# Computed Fermi velocity and density of states near the Fermi level of crystals that contain nitrogen

For 10 crystals that contain nitrogen we computed the Fermi velocity and density of states near the Fermi level at the r2SCAN level in VASP 6.6.1. The results are given in the following table. We took structures that had already been relaxed with LDA. Unlike the other columns, the mean atomic mass is simply worked out from the formula.

```
crystal,structure,mean Fermi velocity (×10⁵ m/s),DOS within 0.2 eV of the Fermi level (states/eV per atom),mean atomic mass (u)
NbCrN2,R-3m,4.75,0.45,43.2
TiN,rock salt,7.68,0.38,30.9
Cu2IN,I-4m2,3.50,0.64,67.0
TiVCN,R3m,4.61,0.39,31.2
NbRuN2,R-3m,5.92,0.39,55.5
Hf2CN,R-3m,9.72,0.21,95.7
Ti2CN,R-3m,6.51,0.30,30.4
NbAlN2,R-3m,4.79,0.22,37.0
TiVCN,P4/mmm,5.18,0.50,31.2
HfTiN2,P4/mmm,7.91,0.38,63.6
```

Crystals with a higher density of states near the Fermi level tend to have a lower Fermi velocity, though not in every case. For TiN against NbAlN2 it works the other way: the higher density of states near the Fermi level belongs to TiN (0.38 states/eV per atom against 0.22 states/eV per atom), but the Fermi velocity of TiN is higher (7.68 ×10⁵ m/s against 4.79 ×10⁵ m/s).

TiVCN (P4/mmm) is another exception: its density of states near the Fermi level is higher than that of TiVCN (R3m) (0.50 states/eV per atom against 0.39 states/eV per atom), yet its Fermi velocity is higher (5.18 ×10⁵ m/s against 4.61 ×10⁵ m/s). The highest Fermi velocity in the table belongs to Hf2CN (9.72 ×10⁵ m/s), and the lowest to Cu2IN (3.50 ×10⁵ m/s).